Calculated longitudinal speed of sound and elastic constant C11 for crystals that contain manganese

Listed below are 17 crystals that contain manganese. Their longitudinal speed of sound and elastic constant C11 were calculated in MACE with MACE-MPA-0.

```
crystal,longitudinal speed of sound (km/s),C11 (GPa)
Mn2BeSeS2 (P3m1),3.90,44
MnSnSe3 (R3),3.12,66
Mn2ZnIn8Cu (P422),3.24,75
RbMnF3 (cubic perovskite),4.86,94
MnS (rock salt),4.76,106
MnAlFeAu (F-43m),4.56,168
MnPd3 (Cu3Au type),4.63,184
MgTi4MnO8 (F-43m),6.96,194
Mn2Fe3CoNi4 (P4mm),5.30,235
ScVMnCo (P4mm),5.56,241
MnWAsP (P3m1),5.49,243
MnNi3 (Cu3Au type),6.22,286
Mn2FeCo2 (I4/mmm),5.64,295
MnCoOsSi (F-43m),5.57,312
Mn8CN (Fm-3m),6.20,326
Mn3Si (Pm-3n),6.43,332
Mn3Ga2Co6Si (I4/mmm),6.12,343
```

Of all entries, MgTi4MnO8 has the highest longitudinal speed of sound and MnSnSe3 the lowest longitudinal speed of sound, with 6.96 km/s and 3.12 km/s. Mostly, a crystal with a higher longitudinal speed of sound also has a higher elastic constant C11. MgTi4MnO8 and MnCoOsSi go against this. MgTi4MnO8 has the higher longitudinal speed of sound (6.96 km/s against 5.57 km/s) but a lower elastic constant C11 (194 GPa against 312 GPa). Mean longitudinal speed of sound: 6.04 km/s for the 3 crystals that contain silicon, 5.03 km/s for the rest.